Films with (10-10) faces: density of states near the Fermi level and surface energy

We use VASP to calculate, with LDA, the density of states near the Fermi level and surface energy of 11 films with (10-10) faces. The table collects the results.

```
crystal           crystal structure    film  DOS within 0.2 eV of the Fermi level (states/eV per atom)  surface energy (J/m²)
CuSn(10-10)               NiAs type  10.6 Å                                                      0.468                  1.058
CoRe3(10-10)               P6_3/mmc   4.6 Å                                                      1.109                  3.689
Ta2Nb2BC(10-10)               P-3m1   8.1 Å                                                      0.804                  3.518
Pd2Ge(10-10)                  P-62m   5.8 Å                                                      0.324                  1.713
PtIr(10-10)                    R-3m   4.0 Å                                                      1.803                  2.522
LiFeS2(10-10)                 P-3m1   5.8 Å                                                      0.418                  0.533
Zr2HfN3(10-10)                P-3m1   8.3 Å                                                      0.495                  3.101
ZrMo2N3(10-10)               P6_322  13.0 Å                                                      0.385                  2.578
Ba2TiNbS6(10-10)              P-3m1   5.8 Å                                                      0.115                  0.397
W2Mo(10-10)                   P-3m1   3.8 Å                                                      1.037                  3.727
Ru(10-10)                       hcp   9.3 Å                                                      1.264                  3.613
```

We find the highest surface energy for W2Mo(10-10), at 3.727 J/m², and the lowest surface energy for Ba2TiNbS6(10-10), at 0.397 J/m². The surface energy and the density of states near the Fermi level mostly go up together in this table. The tendency fails for Ta2Nb2BC(10-10) against PtIr(10-10): the surface energy of Ta2Nb2BC(10-10) is higher (3.518 J/m² versus 2.522 J/m²), and still its density of states near the Fermi level is lower (0.804 states/eV per atom versus 1.803 states/eV per atom). We find a further counterexample in Pd2Ge(10-10) and LiFeS2(10-10). The surface energy of Pd2Ge(10-10) is higher (1.713 J/m² compared with 0.533 J/m²), but the density of states near the Fermi level of Pd2Ge(10-10) is lower than that of LiFeS2(10-10), at 0.324 states/eV per atom against 0.418 states/eV per atom.